**The band gaps of crystals that contain rubidium compared**

The band gaps of 13 crystals that contain rubidium were calculated with TPSS in Quantum ESPRESSO, and the results are collected in the following table. Before these calculations, the structures were relaxed with r2SCAN, a different method. Note that the column for the mean atomic mass comes from the formula alone and not from the calculations.

```
crystal                band gap (eV)  mean atomic mass (u)
Rb2AgI3 (P-3m1)                 2.69                109.92
Rb2PtSi2 (P-3m1)                0.17                 84.44
Rb12IBr10Cl (C2/m)              4.10                 82.79
RbAuH2S2 (Pm)                   1.35                 58.10
Rb2ZrCl6 (Fm-3m)                3.77                 52.76
Rb2TiCu2S4 (P4_2/mcm)           1.72                 52.68
Rb2TiCl6 (Fm-3m)                2.36                 47.94
CsRbZrF6 (P-3m1)                7.27                 47.07
RbTiCuN2 (P-4m2)                0.91                 44.98
Rb2LiVS4 (Fddd)                 1.75                 44.63
CsRb2KZr2F12 (P3m1)             7.23                 41.85
RbKZrF6 (P-3m1)                 7.16                 36.64
RbZnCO3F (P-6m2)                1.44                 32.84
```

Of all the crystals in the table, CsRbZrF6 has the largest band gap, 7.27 eV, and Rb2PtSi2 the smallest, 0.17 eV. No clear connection between the mean atomic mass and the band gap can be read from these values. If we split the table, the 4 crystals that contain zirconium come to a mean band gap of 6.36 eV, and the remaining ones to 1.83 eV.